Calculated mean nearest-neighbour distance, product of resistivity and mean free path and basal-plane Drude plasma energy of elemental crystals

The table lists the mean nearest-neighbour distance, product of resistivity and mean free path and basal-plane Drude plasma energy of 16 elemental crystals. All values were calculated with r2SCAN in the unnamed plane-wave code.

```json
[
  {"crystal": "Sc", "structure": "R-3m", "mean nearest-neighbour distance (Å)": 3.23, "resistivity × mean free path (×10⁻¹⁶ Ω m²)": 9.97, "basal-plane Drude plasma energy (eV)": 3.2},
  {"crystal": "Lu", "structure": "hcp", "mean nearest-neighbour distance (Å)": 3.40, "resistivity × mean free path (×10⁻¹⁶ Ω m²)": 10.19, "basal-plane Drude plasma energy (eV)": 3.4},
  {"crystal": "Lu", "structure": "R-3m", "mean nearest-neighbour distance (Å)": 3.39, "resistivity × mean free path (×10⁻¹⁶ Ω m²)": 11.67, "basal-plane Drude plasma energy (eV)": 3.4},
  {"crystal": "Ti", "structure": "hcp", "mean nearest-neighbour distance (Å)": 2.87, "resistivity × mean free path (×10⁻¹⁶ Ω m²)": 12.02, "basal-plane Drude plasma energy (eV)": 3.9},
  {"crystal": "La", "structure": "hcp", "mean nearest-neighbour distance (Å)": 3.72, "resistivity × mean free path (×10⁻¹⁶ Ω m²)": 9.46, "basal-plane Drude plasma energy (eV)": 4.6},
  {"crystal": "W", "structure": "P6/mmm", "mean nearest-neighbour distance (Å)": 2.58, "resistivity × mean free path (×10⁻¹⁶ Ω m²)": 5.66, "basal-plane Drude plasma energy (eV)": 5.4},
  {"crystal": "Li", "structure": "R-3m", "mean nearest-neighbour distance (Å)": 3.08, "resistivity × mean free path (×10⁻¹⁶ Ω m²)": 9.81, "basal-plane Drude plasma energy (eV)": 6.7},
  {"crystal": "Cd", "structure": "P6_3/mmc", "mean nearest-neighbour distance (Å)": 3.00, "resistivity × mean free path (×10⁻¹⁶ Ω m²)": 11.39, "basal-plane Drude plasma energy (eV)": 7.9},
  {"crystal": "Ru", "structure": "R-3m", "mean nearest-neighbour distance (Å)": 2.63, "resistivity × mean free path (×10⁻¹⁶ Ω m²)": 5.49, "basal-plane Drude plasma energy (eV)": 8.6},
  {"crystal": "Pt", "structure": "hcp", "mean nearest-neighbour distance (Å)": 2.73, "resistivity × mean free path (×10⁻¹⁶ Ω m²)": 4.07, "basal-plane Drude plasma energy (eV)": 8.7},
  {"crystal": "Cu", "structure": "hcp", "mean nearest-neighbour distance (Å)": 2.53, "resistivity × mean free path (×10⁻¹⁶ Ω m²)": 6.65, "basal-plane Drude plasma energy (eV)": 8.9},
  {"crystal": "Sn", "structure": "I4_1/amd", "mean nearest-neighbour distance (Å)": 3.04, "resistivity × mean free path (×10⁻¹⁶ Ω m²)": 8.61, "basal-plane Drude plasma energy (eV)": 9.3},
  {"crystal": "Pt", "structure": "I4/mmm", "mean nearest-neighbour distance (Å)": 2.71, "resistivity × mean free path (×10⁻¹⁶ Ω m²)": 3.85, "basal-plane Drude plasma energy (eV)": 10.0},
  {"crystal": "Sn", "structure": "hcp", "mean nearest-neighbour distance (Å)": 3.34, "resistivity × mean free path (×10⁻¹⁶ Ω m²)": 6.97, "basal-plane Drude plasma energy (eV)": 10.3},
  {"crystal": "Si", "structure": "I4_1/amd", "mean nearest-neighbour distance (Å)": 2.50, "resistivity × mean free path (×10⁻¹⁶ Ω m²)": 6.48, "basal-plane Drude plasma energy (eV)": 10.5},
  {"crystal": "Al", "structure": "I4_1/amd", "mean nearest-neighbour distance (Å)": 2.71, "resistivity × mean free path (×10⁻¹⁶ Ω m²)": 4.91, "basal-plane Drude plasma energy (eV)": 12.4}
]
```

Crystals with a larger product of resistivity and mean free path mostly have a lower basal-plane Drude plasma energy. Not every pair follows the trend. For Sn (I4_1/amd), the product of resistivity and mean free path is 8.61 ×10⁻¹⁶ Ω m² and the basal-plane Drude plasma energy is 9.3 eV. For W, they are 5.66 ×10⁻¹⁶ Ω m² and 5.4 eV. So Sn (I4_1/amd) has the larger product of resistivity and mean free path but the higher basal-plane Drude plasma energy. Ti has the largest product of resistivity and mean free path, with 12.02 ×10⁻¹⁶ Ω m². Pt (I4/mmm) has the smallest, with 3.85 ×10⁻¹⁶ Ω m².